## Results for point defects in crystals that contain oxygen: maximum gap near the Fermi level, maximum atomic spin moment and distance to the site's neighbours

Each row of the table is one of 11 point defects in crystals that contain oxygen, with its maximum gap near the Fermi level, maximum atomic spin moment and distance to the site's neighbours as obtained from PBEsol calculations in Quantum ESPRESSO.

| crystal | crystal structure | defect | max. gap near the Fermi level (eV) | max. spin moment of an atom (μB) | mean distance to neighbours (Å) |
|---|---|---|---|---|---|
| Na3BiO4 | Cmmm | 25% N, −0.8% biaxial strain in the (001) plane | 1.5 | 0.651 | 2.3855 |
| MgGaInO4 | R3m | 25% N | 0.6 | 0.716 | 2.2031 |
| Al3InO6 | R3 | Cd-doped, cell of 40 atoms | 3.2 | 0.090 | 2.2021 |
| HfO2 | P2_1/c | Cu-doped, cell of 24 atoms | 3.6 | 0.385 | 2.1321 |
| Ta2O5 | Cmmm | 20% N | 0.8 | 0.670 | 2.0688 |
| CO2 | P4_12_12 | 25% Sb | 2.8 | 0.154 | 2.0474 |
| NaNbO3 | R3c | 16.7% N | 0.9 | 0.562 | 2.0209 |
| YNbO4 | C2/c | 12.5% N | 2.3 | 0.510 | 1.9113 |
| SrTiO3 | cubic perovskite | Mn-doped, cell of 40 atoms | 1.5 | 2.325 | 1.9032 |
| BaTiO3 | R3m | V-doped, cell of 35 atoms | 1.7 | 0.526 | 1.8583 |
| VO2 | Pnma | N-doped, cell of 24 atoms | 1.1 | 0.712 | 1.7247 |

- At 2.3855 Å, the distance to the site's neighbours of Na3BiO4 with 25% N is the largest in this set, while N-doped VO2 has the smallest distance to the site's neighbours, 1.7247 Å.
- There is no clear connection here between the maximum atomic spin moment and the distance to the site's neighbours.
- Although MgGaInO4 with 25% N and N-doped VO2 are close in maximum atomic spin moment (0.716 μB and 0.712 μB), their distance to the site's neighbours is clearly not the same, at 2.2031 Å for MgGaInO4 with 25% N and 1.7247 Å for N-doped VO2.